Maximum gap near the Fermi level, distance to the site's neighbours and change in volume per atom for a set of point defects in crystals that contain germanium

All maximum gap near the Fermi level, distance to the site's neighbours and change in volume per atom values in the following table come from HSE06 calculations in the unnamed plane-wave code. The table covers 13 point defects in crystals that contain germanium.

```
crystal	crystal structure	defect	max. gap near the Fermi level (eV)	mean distance to neighbours (Å)	change in volume (%)
In2GeTe	I-42d	As-doped, cell of 32 atoms	0.23	2.683	0.9
Si6Ge3Sn	Imm2	As-doped, cell of 30 atoms	0.30	2.457	0.2
ZnGeSb2	I-42d	Cd-doped, cell of 32 atoms	0.42	2.768	1.3
ZnCu2GeSe4	I-42m	As-doped, cell of 32 atoms	0.49	2.397	-0.2
BeCdGe2As4	I-4	Si-doped, cell of 40 atoms	1.12	2.394	-0.5
Cu2HgGeS4	Pmn2_1	Cd-doped, cell of 32 atoms	1.34	2.552	-0.1
Ge3N4	P6_3/m	Pt-doped, cell of 28 atoms	1.58	2.000	-0.2
MgGeN2	Pna2_1	Bi-doped, cell of 32 atoms	1.68	2.184	4.0
GeN2	Pa-3	12.5% F	3.28	2.072	4.0
Mg2GeO4	spinel	S-doped, cell of 56 atoms	3.85	2.097	2.7
In2Ge2O7	C2/m	Si-doped, cell of 33 atoms	4.02	1.636	-1.5
CaGe2O5	Pbam	Si-doped, cell of 32 atoms	4.91	1.749	-1.5
BaGeB2O6	R-3	25% Al	5.14	1.764	4.2
```

- The maximum gap near the Fermi level ranges from 0.23 eV for As-doped In2GeTe up to 5.14 eV for BaGeB2O6 with 25% Al.
- As a rule, where the distance to the site's neighbours is larger, the maximum gap near the Fermi level is smaller.
- There are exceptions, such as Cd-doped Cu2HgGeS4 and As-doped ZnCu2GeSe4: Cd-doped Cu2HgGeS4 has the larger distance to the site's neighbours (2.552 Å against 2.397 Å), yet its maximum gap near the Fermi level is larger (1.34 eV against 0.49 eV).
- S-doped Mg2GeO4 and Pt-doped Ge3N4 likewise go against the trend. I get 2.097 Å and 2.000 Å for the distance to the site's neighbours of S-doped Mg2GeO4 and Pt-doped Ge3N4, so S-doped Mg2GeO4 has the larger distance to the site's neighbours. Its maximum gap near the Fermi level, however, is larger: 3.85 eV for S-doped Mg2GeO4 and 1.58 eV for Pt-doped Ge3N4.
- Among the 4 crystals that contain oxygen, the maximum gap near the Fermi level averages 4.48 eV. The remaining crystals average 1.16 eV.